## Table of formation energy, density of states near the Fermi level and Fermi velocity: crystals of three elements

I computed the formation energy, density of states near the Fermi level and Fermi velocity for 11 crystals of three elements with PBE, using SIESTA, and collect the results in the following table.

| crystal | formation energy (eV/atom) | DOS within 0.2 eV of the Fermi level (states/eV per atom) | mean Fermi velocity (×10⁵ m/s) |
|---|---|---|---|
| SiGe2Pb (R3m) | 0.2314 | 0.15 | 6.1 |
| NbCo2Cu (P4/mmm) | -0.0671 | 0.21 | 3.9 |
| AlWC2 (P-6m2) | 0.1592 | 0.25 | 7.7 |
| KInPt (half-Heusler) | -0.0128 | 0.47 | 4.7 |
| LiTiS2 (P-3m1) | -1.5359 | 0.54 | 3.5 |
| CrMoN2 (Pmm2) | -0.6116 | 0.65 | 3.4 |
| Ti2ZnPd (P4mm) | -0.4312 | 0.68 | 3.1 |
| VCo2Si (Heusler) | -0.4338 | 0.85 | 2.0 |
| La2GaCu (P4/mmm) | -0.3148 | 0.93 | 3.2 |
| NiPtRu2 (P3m1) | 0.0304 | 1.36 | 3.1 |
| CoNiSi (half-Heusler) | -0.0037 | 1.59 | 1.9 |

Crystals with a higher Fermi velocity mostly have a lower density of states near the Fermi level. Not every pair follows this. For La2GaCu the Fermi velocity is 3.2 ×10⁵ m/s and for Ti2ZnPd it is 3.1 ×10⁵ m/s, so La2GaCu has the higher Fermi velocity, yet the density of states near the Fermi level of La2GaCu, 0.93 states/eV per atom, is higher than that of Ti2ZnPd, 0.68 states/eV per atom. I find the highest density of states near the Fermi level for CoNiSi (1.59 states/eV per atom) and the lowest for SiGe2Pb (0.15 states/eV per atom).